The table below lists the effective electron mass, mean nearest-neighbour distance and band gap of 14 crystals that contain calcium, as they were calculated with PBEsol in SIESTA. The column with the mean atomic mass did not come from the calculations but from the formulas.

```
crystal                     electron mass (mₑ)  mean atomic mass (u)  mean nearest-neighbour distance (Å)  band gap (eV)
K2CaSiO4 (I-42m)                         0.486                 26.29                                1.977            3.4
CaMoSnO6 (P312)                          0.694                 38.97                                2.001            1.9
CaZnCd2O4 (Amm2)                         0.157                 49.28                                2.078            0.6
Ca2LaTaO6 (C2/m)                         0.749                 49.60                                2.099            3.3
Ca2TiSnO6 (P4/mmm)                       0.397                 34.27                                2.110            2.9
CaLiHfNbO6 (F-43m)                       0.469                 41.44                                2.146            2.4
Ba2CaZr3O9 (Amm2)                        0.586                 48.83                                2.178            3.2
SrCaZr2O6 (P4/mmm)                       0.482                 40.61                                2.221            3.2
CaMg2CdI2N2 (Cmm2)                       0.406                 60.36                                2.314            0.9
CaSiAs2 (I-42d)                          0.469                 54.50                                2.501            0.8
CaZn2As2 (P-3m1)                         0.188                 64.14                                2.614            0.5
CaMg2Bi2 (P-3m1)                         0.039                101.33                                3.005            0.5
NaCaBr3 (cubic perovskite)               0.407                 60.56                                3.017            3.1
K2Ca2SbAs (P4mm)                         0.242                 59.17                                3.132            1.5
```

Where the band gap was larger, the effective electron mass was mostly larger too. An exception was found in Ca2TiSnO6 and CaSiAs2. Although the band gap was larger for Ca2TiSnO6 (2.9 eV) than for CaSiAs2 (0.8 eV), the effective electron mass of Ca2TiSnO6 was smaller: 0.397 mₑ against 0.469 mₑ. The values of the effective electron mass spanned the range between CaMg2Bi2, with 0.039 mₑ, and Ca2LaTaO6, with 0.749 mₑ. The mean effective electron mass was 0.502 mₑ for the 8 crystals that contain oxygen and 0.292 mₑ for the others. Whether every one of these crystals could be made was not settled by such calculations. Some were known only on paper.